The table below lists the work function and density of states near the Fermi level of 13 films with (010) faces. I calculated all values with vdW-DF-cx in SIESTA 5.4.2. I took the crystal structures from earlier relaxations with PBEsol.

```
crystal         crystal structure    film  work function (eV)  DOS within 0.2 eV of the Fermi level (states/eV per atom)
NbVS4(010)                   Cmmm  12.4 Å                5.26                                                       0.67
PdPtSi2(010)               P2_1/m   5.3 Å                4.70                                                       0.39
CoNiRu(010)                  Pmm2   5.3 Å                4.67                                                       1.63
TaW2Mo3(010)                 Cmm2   6.7 Å                4.57                                                       0.86
Si3Sn2C(010)                 Imm2   5.9 Å                4.53                                                       0.74
Si2Ge2SnC(010)               Imm2   3.8 Å                4.51                                                       0.40
TiPdSi2(010)               P2_1/m   3.5 Å                4.40                                                       0.75
TaV2MoC4(010)                C2/m   6.0 Å                4.23                                                       0.68
AuPdSn8(010)                 C222  11.5 Å                3.97                                                       0.43
FeNiB(010)                   Ima2  10.0 Å                3.72                                                       0.79
Al4RuMo(010)                 Cmmm  16.9 Å                3.66                                                       0.63
Zr2NiPt(010)                 Amm2   5.1 Å                3.43                                                       0.77
TiTaSi2(010)                P-6m2   5.8 Å                3.12                                                       0.76
```

I looked for a connection between the density of states near the Fermi level and the work function but see none that is clear.